### Overview of the calculated substitution energy and change in volume per atom of chlorine-doped crystals

The table collects the calculated substitution energy and change in volume per atom of 12 chlorine-doped crystals, obtained with rev-vdW-DF2 as implemented in VASP.

| crystal | crystal structure | defect | substitution energy (eV) | change in volume (%) |
|---|---|---|---|---|
| HfPtTe2S2 | Pm | Cl-doped, cell of 24 atoms | -0.450 | 2.168 |
| Sb2Se3 | Pnma | Cl-doped, cell of 40 atoms | -0.400 | 0.534 |
| PbSb2Te4 | R-3m | Cl-doped, cell of 28 atoms | -0.324 | -0.049 |
| ZrHfS4 | P-3m1 | Cl-doped, cell of 24 atoms | -0.315 | -0.200 |
| WMoTe4 | P-6m2 | Cl-doped, cell of 24 atoms | -0.138 | -1.245 |
| GeSb2Se4 | R3m | Cl-doped, cell of 28 atoms | -0.094 | 0.698 |
| ZrHf2Se3S3 | P3m1 | Cl-doped, cell of 36 atoms | 0.009 | -0.122 |
| Pt2TeSeS2 | P3m1 | Cl-doped, cell of 24 atoms | 0.473 | 0.129 |
| Ga2TeSe | R3m | Cl-doped, −1.2% biaxial strain in the (0001) plane, cell of 28 atoms | 0.511 | -0.236 |
| WMo3Te6S2 | P-6m2 | Cl-doped, cell of 36 atoms | 0.678 | 0.170 |
| WMoTe3S | P3m1 | Cl-doped, cell of 24 atoms | 1.207 | 0.634 |
| W2Te3S | P3m1 | Cl-doped, cell of 24 atoms | 1.219 | 0.369 |

For the crystals considered here, change in volume per atom and substitution energy vary largely independently of each other. The largest change in volume per atom in the table is found for Cl-doped HfPtTe2S2 (2.168 %), and the smallest change in volume per atom for Cl-doped WMoTe4 (-1.245 %).

Only neutral defects are considered, with energies referred to the pure elements as the source and sink of atoms.